**Table: density of states near the Fermi level and volume per atom for crystals of space group R-3m that contain molybdenum**

The following table gives the density of states near the Fermi level and volume per atom of 7 crystals of space group R-3m that contain molybdenum. Every value in it was calculated with PBEsol in VASP 6.6.1.

```
crystal,DOS within 0.2 eV of the Fermi level (states/eV per atom),volume per atom (Å³)
NbMo4,0.84,16.15
WMo4,0.83,15.82
Mo2N,0.56,11.77
VMoC2,0.54,9.47
W4Mo,0.49,15.66
TaMoCN,0.41,10.56
Ta4MoC5,0.36,10.81
```

Of the crystals in the table, NbMo4 has the highest density of states near the Fermi level (0.84 states/eV per atom) and Ta4MoC5 the lowest (0.36 states/eV per atom). As a rough rule, the higher the density of states near the Fermi level, the larger the volume per atom, with some exceptions. Compare VMoC2 and Ta4MoC5. The density of states near the Fermi level is 0.54 states/eV per atom for VMoC2 and 0.36 states/eV per atom for Ta4MoC5, the volume per atom 9.47 Å³ and 10.81 Å³. Here the crystal with the higher density of states near the Fermi level has the smaller volume per atom, contrary to the trend.